Young's modulus and formation energy across crystals that contain tellurium

Here are 14 crystals that contain tellurium with their Young's modulus and formation energy. The values come from rVV10 calculations run in VASP 6.6.1. The values for mean atomic mass follow from the formula alone and weren't calculated.

<table>
<tr><th>crystal</th><th>structure</th><th>Young's modulus (GPa)</th><th>formation energy (eV/atom)</th><th>mean atomic mass (u)</th></tr>
<tr><td>WTeSe</td><td>P6_3mc</td><td>76</td><td>−0.1808</td><td>130</td></tr>
<tr><td>W3MoTe8</td><td>P-6m2</td><td>69</td><td>−0.0164</td><td>139</td></tr>
<tr><td>WTe2</td><td>P6_3/mmc</td><td>68</td><td>0.0352</td><td>146</td></tr>
<tr><td>WMoTe4</td><td>Pmma</td><td>67</td><td>−0.0692</td><td>132</td></tr>
<tr><td>MoTe2</td><td>P6_3/mmc</td><td>64</td><td>−0.1712</td><td>117</td></tr>
<tr><td>ZrTe2</td><td>Pa-3</td><td>60</td><td>−0.5719</td><td>115</td></tr>
<tr><td>AsPTe3</td><td>C2/m</td><td>56</td><td>0.1011</td><td>98</td></tr>
<tr><td>PbSb2Te2S2</td><td>R-3m</td><td>55</td><td>−0.3515</td><td>110</td></tr>
<tr><td>Hf3Te5Se</td><td>R3</td><td>47</td><td>−0.8398</td><td>139</td></tr>
<tr><td>Ga4TeSe3</td><td>P3m1</td><td>40</td><td>−0.4739</td><td>80</td></tr>
<tr><td>ZrTeSe</td><td>P6_3mc</td><td>36</td><td>−0.9456</td><td>99</td></tr>
<tr><td>ZrWTe2S2</td><td>P-6m2</td><td>30</td><td>−0.6041</td><td>99</td></tr>
<tr><td>Ga2Te2Se</td><td>R-3m</td><td>29</td><td>−0.1958</td><td>95</td></tr>
<tr><td>As2TeH4C</td><td>P2_1/c</td><td>9</td><td>0.5118</td><td>37</td></tr>
</table>

Of all the crystals listed, WTeSe has the highest Young's modulus and As2TeH4C the lowest Young's modulus: 76 GPa and 9 GPa, respectively. As a rule, a higher mean atomic mass goes along with a higher Young's modulus in this table, though it doesn't hold for every pair. It doesn't hold for Hf3Te5Se and MoTe2. With 139 u against 117 u, Hf3Te5Se has the higher mean atomic mass of the two, yet its Young's modulus (47 GPa) is lower than that of MoTe2 (64 GPa). The 3 crystals that contain molybdenum have a mean Young's modulus of 67 GPa. The rest come to 46 GPa. Calculations of this kind can't show whether all of these crystals can be made. A few of them exist only on paper so far.